Listed below are the minimum direct gap and effective hole mass of 12 crystals that contain oxygen, as calculated using LDA+U and the SIESTA 5.4.2 code. All structures used here were relaxed beforehand with PBE. The mean atomic mass listed in the table follows from the composition and requires no calculation.

```
crystal            minimum direct gap (eV)  hole mass (mₑ)  mean atomic mass (u)
NbAsO4 (Cmcm)                         1.35             0.5                 38.64
BiAsO4 (Cmcm)                         2.08             0.6                 57.98
ZrHfSi2N4O2 (P1)                      2.75             1.4                 41.39
HfTiSi2N4O2 (P1)                      2.55             1.4                 37.06
K2TiWO6 (R3m)                         2.12             1.5                 40.59
Li2GaInO4 (P-6m2)                     1.93             1.5                 32.80
HfSi2GeO8 (P2/m)                      1.62             1.5                 36.27
HfGeSn2O8 (P2/m)                      0.93             1.7                 51.38
Li2TiWO6 (R3)                         2.94             1.9                 34.16
AlInCu2O4 (Imm2)                      1.19             2.7                 41.61
ZrSn3O8 (P2)                          1.90             2.8                 47.95
Si2CO6 (C2)                           5.97             2.8                 18.24
```

Within this set, the effective hole mass does not vary in any consistent way with the mean atomic mass. Despite a similar mean atomic mass, 41.39 u for ZrHfSi2N4O2 and 41.61 u for AlInCu2O4, the two crystals differ considerably in effective hole mass: 1.4 mₑ and 2.7 mₑ.

Whether each of these crystals can actually be prepared lies outside the scope of such calculations, and several of them are known only as hypothetical structures.